## Films that contain silver: calculated band gap, mean nearest-neighbour distance and surface energy

The following table summarizes the band gap, mean nearest-neighbour distance and surface energy calculated for 14 films that contain silver, where every calculation used r2SCAN in the unnamed plane-wave code.

| crystal | crystal structure | film | band gap (eV) | mean nearest-neighbour distance (Å) | surface energy (J/m²) |
|---|---|---|---|---|---|
| Mg2AlAgS4(100) | I-42m | 11.3 Å | 2.002 | 2.3024 | 0.941 |
| ZnGaAgSe3(010) | Cm | 6.0 Å | 1.893 | 2.4093 | 0.360 |
| BeAg2SnS4(100) | I-4 | 8.4 Å | 1.562 | 2.2131 | 0.818 |
| Ag2CO3(001) | P2_1/m | 9.8 Å | 1.404 | 1.5716 | 0.459 |
| SrAgBiSe3(010) | P2_1/m | 6.3 Å | 1.124 | 2.7238 | 0.609 |
| CsAg3S2(100) | C2/m | 14.6 Å | 0.823 | 2.6497 | 0.443 |
| Ag2SnTe2Se(010) | Cmc2_1 | 13.4 Å | 0.571 | 2.6749 | 0.140 |
| Ag2HgSiTe4(100) | I-42m | 9.4 Å | 0.461 | 2.6055 | 0.396 |
| TaAgS3(110) | Cmcm | 13.0 Å | 0.259 | 2.4468 | 0.871 |
| Sc5NiAg4(110) | P4/mmm | 4.6 Å | 0.000 | 2.6841 | 1.193 |
| In2AgAsSe2(100) | I-4m2 | 6.4 Å | 0.000 | 2.5991 | 0.512 |
| Ag3Pd(100) | I4/mmm | 10.3 Å | 0.000 | 2.8129 | 1.178 |
| Ag3Au2(0001) | R-3m | 11.8 Å | 0.000 | 2.8964 | 1.060 |
| ZrAg(001) | P4/nmm | 6.5 Å | 0.000 | 2.8819 | 2.614 |

Across the table, the mean nearest-neighbour distance generally runs opposite to the band gap: where the band gap is larger, the mean nearest-neighbour distance is usually smaller. Not all pairs follow the trend. For SrAgBiSe3(010), the band gap is larger than for In2AgAsSe2(100) (1.124 eV against 0.000 eV), while the mean nearest-neighbour distance of SrAgBiSe3(010) (2.7238 Å) is larger than that of In2AgAsSe2(100) (2.5991 Å).